This table covers 10 crystals of space group P-3m1. Their Young's modulus, formation energy and elastic constant C12 come from SevenNet-l3i5 calculations run in SevenNet.

| crystal | Young's modulus (GPa) | formation energy (eV/atom) | C12 (GPa) |
|---|---|---|---|
| Sc2GaN3 | 208.07 | −1.31 | 136.1 |
| TiAl4C4 | 270.01 | −0.28 | 133.7 |
| Al2Mo4CN | 155.40 | −0.26 | 129.1 |
| Al3CuPt | 89.62 | −0.64 | 102.0 |
| Mg2ZrHfSi2 | 63.21 | −0.23 | 81.4 |
| AlGaCu2O4 | 170.07 | −1.70 | 80.4 |
| AlGa3Cu4O8 | 157.12 | −1.51 | 79.8 |
| ZrTi2Pb3O9 | 171.21 | −2.32 | 73.1 |
| CuAu5Sn6 | 41.19 | −0.17 | 62.2 |
| Cr3NiPb4 | 45.67 | 0.49 | 47.9 |

The highest formation energy in the table belongs to Cr3NiPb4, at 0.49 eV/atom, and the lowest to ZrTi2Pb3O9, at −2.32 eV/atom. Crystals with a higher formation energy mostly have a lower Young's modulus. TiAl4C4 and AlGaCu2O4 run against this tendency: TiAl4C4 has the higher formation energy (−0.28 eV/atom against −1.70 eV/atom), yet its Young's modulus is higher, 270.01 GPa against 170.07 GPa. A mean formation energy of −1.84 eV/atom holds for the 3 crystals that contain oxygen. The remaining ones average −0.34 eV/atom.